For 15 point defects in crystals that contain arsenic, the outward shift of the neighbours and maximum shift of a host atom given below were obtained from PBE calculations performed in VASP 6.6.1.

```
crystal      crystal structure                                                                  defect  mean outward shift of neighbours (Å)  max. shift of a host atom (Å)
AlGa3AsN3                 P3m1                                     Ga-on-As antisite, cell of 32 atoms                                   0.0                           0.14
Ga5As3P2                   R3m                        Ga-on-P antisite (site 2 of 2), cell of 30 atoms                                   0.0                           0.07
Al2Ga4As3P3                 Cm                               P vacancy (site 1 of 3), cell of 35 atoms                                  −0.2                           0.58
Al4SbAs2P                 P3m1                              As vacancy (site 1 of 2), cell of 31 atoms                                  −0.4                           1.15
Al4BAs5                    R3m                       As-on-Al antisite (site 2 of 4), cell of 40 atoms                                   0.1                           0.15
ScAs                 rock salt                                            As vacancy, cell of 31 atoms                                   0.1                           0.06
TiAs                  P6_3/mmc                              As vacancy (site 2 of 2), cell of 31 atoms                                   0.1                           0.13
AlIn2AsP2                 P3m1                                     Al-on-As antisite, cell of 24 atoms                                   0.0                           0.10
Na2Re2AsP                 P4mm     Re vacancy, +3% biaxial strain in the (001) plane, cell of 23 atoms                                   0.0                           0.19
AlGaInAs3                 P3m1                                     Al-on-In antisite, cell of 24 atoms                                  −0.1                           0.16
Sb3As                     R-3m  Sb vacancy, +1.5% biaxial strain in the (0001) plane, cell of 31 atoms                                   0.0                           0.31
Al4SbAs3                   R3m                              Al vacancy (site 3 of 4), cell of 31 atoms                                  −0.3                           0.32
Ga2AsN                    P3m1                                             N vacancy, cell of 35 atoms                                  −0.2                           1.62
Al3AsP2                     Cm                               P vacancy (site 4 of 4), cell of 23 atoms                                  −0.1                           0.40
Bi7AsSe4                  P3m1                              Se vacancy (site 1 of 4), cell of 35 atoms                                   0.1                           0.25
```

A larger outward shift of the neighbours generally goes with a smaller maximum shift of a host atom in this set. The tendency does not hold for the Se vacancy in Bi7AsSe4 relative to the Ga-on-P antisite in Ga5As3P2: with 0.1 Å against 0.0 Å, the Se vacancy in Bi7AsSe4 has the larger outward shift of the neighbours, but its maximum shift of a host atom of 0.25 Å is larger than that of the Ga-on-P antisite in Ga5As3P2, 0.07 Å. With 1.62 Å, the N vacancy in Ga2AsN shows the largest maximum shift of a host atom of the crystals listed, whereas the As vacancy in ScAs shows the smallest maximum shift of a host atom, 0.06 Å.